The table below lists the bulk modulus, density and volume per atom of 12 crystals of three elements, all calculated with r2SCAN in the unnamed plane-wave code.

```
crystal   structure  bulk modulus (GPa)  density (g/cm³)  volume per atom (Å³)
MgBe7C4       P-43m              183.81             2.48                 7.551
Al2AsP        P-4m2               83.04             3.06                21.680
MgGeN2         P3m1              144.23             4.35                11.925
YSc4N5         Immm              200.83             4.66                12.060
ZnSiN2          R3m              188.60             4.82                10.453
YSc2N3        P-3m1              194.81             4.91                12.452
BaCuGe3        Fmm2               66.11             6.56                21.195
Zr3Te2Se       Cmcm              101.01             7.36                22.860
SnPb3Se4       Cmmm               51.68             7.57                28.949
Hg2TeSe         R3m               44.16             7.76                32.504
Mg2AgAu      P4/mmm               81.87             8.30                17.687
FeRu2Sn     Heusler              218.23            10.58                14.783
```

- On the whole, the volume per atom is smaller where the bulk modulus is higher. This is a tendency, not a strict law.
- One departure from the rule is found in FeRu2Sn, whose bulk modulus of 218.23 GPa is higher than the 183.81 GPa of MgBe7C4, while its volume per atom of 14.783 Å³ is larger than the 7.551 Å³ of MgBe7C4.
- Taking the 3 crystals that contain selenium on their own, we find a mean volume per atom of 28.104 Å³. For the remaining crystals the mean is 14.421 Å³.
- The volume per atom spans a range from 7.551 Å³ for MgBe7C4 up to 32.504 Å³ for Hg2TeSe.